Computed band gaps for crystals that contain oxygen

Using PBE+D3 in GPAW, we calculated the band gaps of 10 crystals that contain oxygen, and the results are listed below. For the record, PBE+D3(BJ) was used to relax the crystal structures before these values were calculated. Unlike the other columns, the mean atomic mass comes straight from the formula rather than from the calculations.

```
crystal   structure  mean atomic mass (u)  band gap (eV)
CdPbO2         Pmma                  87.9            0.0
CdPb3O4        P4mm                  99.8            1.4
AgAuI2O8        R3m                  57.2            0.0
HgPbO2         Pmma                 109.9            0.0
AlHO2        Cmc2_1                  15.0            5.5
As2Te2O      P4/nmm                  84.2            0.0
As2O3        P2_1/c                  39.6            3.8
Li2TeO3        C2/c                  31.6            3.3
PbO            Pbcm                 111.6            1.9
MgH2O2        P-3m1                  11.7            4.6
```

A mean band gap of 0.8 eV applies to the 4 crystals that contain lead, against 2.9 eV for all other entries. On the whole, mean atomic mass and band gap pull in opposite directions here: where the mean atomic mass is higher, the band gap is usually smaller. Counterexample: PbO, mean atomic mass 111.6 u, band gap 1.9 eV, against AgAuI2O8, mean atomic mass 57.2 u, band gap 0.0 eV. The mean atomic mass is higher for PbO, the band gap larger. Expect the PBE+D3 band gaps to be on the small side compared with measured values.